# Data for crystals that contain molybdenum: density, mean nearest-neighbour distance and formation energy

In the table below, 11 crystals that contain molybdenum are listed together with their density, mean nearest-neighbour distance and formation energy, which were calculated with PBE+D3(BJ) using VASP. The mean atomic mass is included for reference. It is obtained from the formula, not from the calculations.

```
crystal               density (g/cm³)  mean atomic mass (u)  mean nearest-neighbour distance (Å)  formation energy (eV/atom)
TiW2MoS8 (Pmm2)                  6.07                  64.0                                2.401                       -1.01
WMo3TeS7 (Pm)                    6.16                  68.6                                2.432                       -0.75
TaMo3Se2S6 (Pm)                  6.21                  68.3                                2.432                       -0.95
TiMoSe4 (P-6m2)                  6.27                  76.6                                2.540                       -0.82
Mo2TeSeS2 (P3m1)                 6.60                  77.1                                2.500                       -0.69
MoSnTeSe3 (P3m1)                 6.82                  96.5                                2.747                       -0.29
MoSe2 (P2_1/m)                   6.98                  84.6                                2.536                       -0.56
TaW2MoS8 (P1)                    7.14                  75.1                                2.408                       -1.02
TaMoSe2S2 (Pm)                   7.28                  83.2                                2.469                       -0.89
WMoTeS3 (P-6m2)                  7.38                  83.9                                2.487                       -0.74
Pt2Mo2TeSe4S3 (P3m1)             7.93                  93.5                                2.497                       -0.31
```

For most entries, a higher mean atomic mass is accompanied by a higher formation energy. This does not hold for TaW2MoS8 and TaMo3Se2S6. The mean atomic mass of TaW2MoS8 is higher (75.1 u against 68.3 u), but its formation energy is lower (-1.02 eV/atom against -0.95 eV/atom). The highest formation energy in the table is found for MoSnTeSe3 (-0.29 eV/atom), the lowest for TaW2MoS8 (-1.02 eV/atom).